Calculated data: band gaps of 8 crystals of two elements. Method: evGW@r2SCAN. Program: VASP. Geometries were not relaxed here. They were taken from a relaxation with PBEsol. The mean atomic mass is not a calculated result. It follows from the formula.

| crystal | mean atomic mass (u) | band gap (eV) |
|---|---|---|
| Si9Ge (Imm2) | 32.54 | 1.0 |
| Y2Se3 (P-3m1) | 82.95 | 2.4 |
| Y2S3 (P-3m1) | 54.80 | 3.3 |
| PbI2 (Pnma) | 153.67 | 3.3 |
| PbBr2 (Pnma) | 122.34 | 4.6 |
| PbCl2 (Pnma) | 92.70 | 5.8 |
| Y2O3 (P-3m1) | 45.16 | 6.6 |
| PbF2 (Pnma) | 81.73 | 7.1 |

The largest band gap is that of PbF2, at 7.1 eV. The smallest band gap is that of Si9Ge, at 1.0 eV. Sorting by band gap does not put the mean atomic mass in any clear order. The series Y2O3 6.6 eV, Y2S3 3.3 eV, Y2Se3 2.4 eV replaces one element by the next one down its group. The band gap decreases every time.